## Computed values of volume per atom, density and formation energy for crystals of space group Pnma that contain silicon

The table below lists the volume per atom, density and formation energy of 11 crystals of space group Pnma that contain silicon, all of which I calculated with MACE-MPA-0 in MACE.

```
crystal  volume per atom (Å³)  density (g/cm³)  formation energy (eV/atom)
Co2Si                  10.618              7.6                     -0.4611
Al2SiO5                10.736              3.1                     -3.1018
Ga2SiO5                11.707              4.4                     -2.3465
MnCoSi                 11.957              6.6                     -0.4800
TiSi                   14.720              4.3                     -0.7675
TaIrSi                 14.811             15.0                     -0.8204
PtSi                   15.178             12.2                     -0.6915
HfPtSi                 16.259             13.7                     -1.1111
HfSi                   17.023             10.1                     -0.8318
ZrSi                   17.603              5.6                     -0.9490
SiGe                   21.864              3.8                      0.0063
```

I found the highest formation energy for SiGe, at 0.0063 eV/atom, while the lowest belongs to Al2SiO5, at -3.1018 eV/atom. For these crystals, knowing the formation energy does not tell me much about the volume per atom. For TiSi -0.7675 eV/atom, ZrSi -0.9490 eV/atom, HfSi -0.8318 eV/atom, where only one element changes down a group, I found that the formation energy neither increases nor decreases throughout.